This table covers 9 crystals that contain gallium. It gives their longitudinal speed of sound, Poisson's ratio, density and transverse speed of sound, calculated with PBEsol. The program was GPAW 26.7.0.

```
crystal      structure  longitudinal speed of sound (km/s)  Poisson's ratio  density (g/cm³)  transverse speed of sound (km/s)
Li4Al3GaC4       P-43m                               9.908             0.13            3.136                             6.475
GaAlP2           P-4m2                               6.857             0.27            3.200                             3.859
YGa3        Cu3Au type                               4.540             0.26            6.639                             2.602
LiGaSe2           Ima2                               3.761             0.33            4.240                             1.905
LiGa2CuTe4         I-4                               3.532             0.31            5.357                             1.854
Ga2Te5            I4/m                               2.836             0.16            6.143                             1.804
Li2AlGaTe4         I-4                               3.260             0.32            4.366                             1.670
CsGaF4           I-4m2                               2.690             0.30            3.867                             1.447
KGa2In         Heusler                               2.997             0.35            5.236                             1.421
```

In most cases a higher longitudinal speed of sound goes with a higher transverse speed of sound. This is a tendency, not a law. An exception: Li2AlGaTe4 has a higher longitudinal speed of sound than Ga2Te5 (3.260 km/s against 2.836 km/s). Its transverse speed of sound is lower all the same (1.670 km/s against 1.804 km/s). Li4Al3GaC4 has the highest longitudinal speed of sound in the table, 9.908 km/s. CsGaF4 has the lowest longitudinal speed of sound, 2.690 km/s.